**Crystals that contain silver: density, volume per atom and formation energy**

The table lists density, volume per atom and formation energy for 12 crystals that contain silver, calculated with PBE in Quantum ESPRESSO.

| crystal | structure | density (g/cm³) | volume per atom (Å³) | formation energy (eV/atom) |
|---|---|---|---|---|
| LaAgSO | P3m1 | 5.450 | 22.458 | −1.7294 |
| ScAgSe2 | I4_1/amd | 5.679 | 22.717 | −1.0252 |
| KAg3O2 | P-3m1 | 4.564 | 23.932 | −0.3514 |
| Ca2Ag7 | Cmcm | 7.301 | 21.107 | −0.2442 |
| LiAg | NiAs type | 5.744 | 16.596 | −0.1665 |
| Zr4ZnAg | Cmmm | 7.084 | 21.025 | −0.1320 |
| MgAg3 | Cmmm | 7.957 | 18.150 | −0.1273 |
| Mn2Ag3Pd3 | I4mm | 9.717 | 16.080 | −0.1089 |
| InAg2Au | Heusler | 11.530 | 18.994 | −0.0524 |
| Cu5AgSn6 | R-3 | 7.856 | 20.044 | −0.0009 |
| TaCuAgPt | Pmmm | 14.066 | 16.157 | 0.0086 |
| AgP3 | Cu3Au type | 5.106 | 16.325 | 0.7475 |

- Of all entries, AgP3 shows the highest formation energy (0.7475 eV/atom) and LaAgSO the lowest (−1.7294 eV/atom).
- Where the volume per atom is larger, the formation energy is usually lower.
- The tendency does not hold for Cu5AgSn6 compared with LiAg. With volume per atom values of 20.044 Å³ and 16.596 Å³, their formation energies are −0.0009 eV/atom and −0.1665 eV/atom, so the formation energy of Cu5AgSn6 is higher.

Measured densities are usually slightly higher than those from PBE, because PBE gives slightly larger volumes.